### Computed Poisson's ratio, bulk modulus, minimum optical phonon frequency and effective electron mass of crystals that contain scandium

The table covers 11 crystals that contain scandium. Their Poisson's ratio, bulk modulus, minimum optical phonon frequency and effective electron mass were not measured but calculated, using PBE+D3(BJ) as implemented in VASP.

| crystal | structure | Poisson's ratio | bulk modulus (GPa) | min. optical phonon at Γ (cm⁻¹) | electron mass (mₑ) |
|---|---|---|---|---|---|
| ScInO3 | P3m1 | 0.37 | 105 | 84 | 0.29 |
| LuScI2O2 | P4mm | 0.24 | 41 | 37 | 2.65 |
| ScSbSe3 | R3m | 0.24 | 40 | 58 | 0.76 |
| Sc2Zn2S5 | P-3m1 | 0.26 | 56 | 49 | 0.39 |
| Sc2Te2Se | R3m | 0.25 | 36 | 60 | 0.47 |
| Sc2Se3 | R-3m | 0.25 | 39 | 68 | 0.53 |
| LaScTe3 | P3m1 | 0.41 | 25 | 18 | 1.73 |
| ScNbP2I2 | Pm | 0.24 | 23 | 76 | 1.51 |
| ScGaO3 | P3m1 | 0.26 | 91 | 97 | 0.32 |
| Sc2Te2ICl | P3m1 | 0.24 | 25 | 25 | 0.77 |
| LuScBr2O2 | P4mm | 0.28 | 42 | 36 | 2.07 |

Where the minimum optical phonon frequency was higher, the effective electron mass was mostly smaller. ScNbP2I2 and Sc2Zn2S5 did not fit this. The minimum optical phonon frequency of ScNbP2I2 was higher (76 cm⁻¹ against 49 cm⁻¹), but its effective electron mass, 1.51 mₑ, was larger than the 0.39 mₑ of Sc2Zn2S5.

The 3 crystals that contain iodine had a mean effective electron mass of 1.64 mₑ, the others one of 0.82 mₑ. At the two ends of the range of effective electron mass stood LuScI2O2 with 2.65 mₑ and ScInO3 with 0.29 mₑ.